Crystals of space group Pmm2: lattice parameter a, Young's modulus and maximum zone-centre phonon frequency without LO shift

Listed below are 11 crystals of space group Pmm2 with their lattice parameter a, Young's modulus and maximum zone-centre phonon frequency without LO shift, as obtained from PET-MAD-S 1.6+D3(BJ) calculations in UPET.

```
crystal      a (Å)  Young's modulus (GPa)  max. phonon at Γ, no LO shift (cm⁻¹)
AlGaIn2Sb4   4.455                   59.2                                 306.9
In6Sb2As3P   4.361                   63.6                                 296.9
Cd3HgSe2S2   4.238                   37.9                                 268.4
Zn3HgTe2Se2  4.187                   59.5                                 216.0
Zn2Cd2SeS3   3.967                   59.5                                 318.3
Al4As3P      3.961                  105.7                                 420.4
Zn3HgSe2S2   3.942                   62.0                                 304.7
Al2Se2BrCl   3.536                   61.6                                 398.1
Ti2BrN2Cl    3.304                   75.5                                 645.2
WMo3S8       3.175                  110.0                                 443.3
B4P3N        3.059                  389.3                                 930.9
```

Of all entries, B4P3N has the highest Young's modulus, 389.3 GPa, and Cd3HgSe2S2 the lowest Young's modulus, 37.9 GPa. Where the maximum zone-centre phonon frequency without LO shift is higher, the Young's modulus is mostly higher as well. The tendency does not hold in every case. Compare Zn2Cd2SeS3 and In6Sb2As3P: the former has the higher maximum zone-centre phonon frequency without LO shift (318.3 cm⁻¹ against 296.9 cm⁻¹), but its Young's modulus is lower (59.5 GPa against 63.6 GPa). Splitting the table into the 3 crystals that contain phosphorus and the rest gives a mean Young's modulus of 186.2 GPa for the first group and 65.7 GPa for the second.